Sheets that contain oxygen: energy above the bulk and band gap

The table lists energy above the bulk and band gap for 14 sheets that contain oxygen. All values were calculated with rev-vdW-DF2 in Quantum ESPRESSO.

| crystal | form | energy above the bulk (J/m²) | band gap (eV) |
|---|---|---|---|
| TaMoO4 | 2 layers | 0.3 | 0.00 |
| CuPbO2 | 2 layers | 0.6 | 0.00 |
| WBr2O2 | single layer | 0.1 | 0.65 |
| CdPbO2 | 4 layers | 0.4 | 0.66 |
| PdSeO3 | 2 layers | 0.4 | 1.04 |
| MgSnO2 | 3 layers | 0.4 | 1.28 |
| Tl3As5O9 | single layer | 0.8 | 1.95 |
| SnPbCl2O2 | single layer | 0.2 | 2.10 |
| Mg2H2O3 | 2 layers | 0.4 | 2.54 |
| GeSn3O4 | single layer | 0.4 | 2.74 |
| NbSn2BiO6 | single layer | 0.2 | 2.81 |
| MgH2O2 | single layer | 0.5 | 2.99 |
| As3H5O10 | 2 layers | 0.6 | 3.18 |
| GeSiO3 | single layer | 0.2 | 4.25 |

Averaged over the 3 crystals that contain hydrogen, the band gap comes to 2.90 eV. Over the others it comes to 1.59 eV. Across these crystals, band gap does not follow energy above the bulk in any clear way.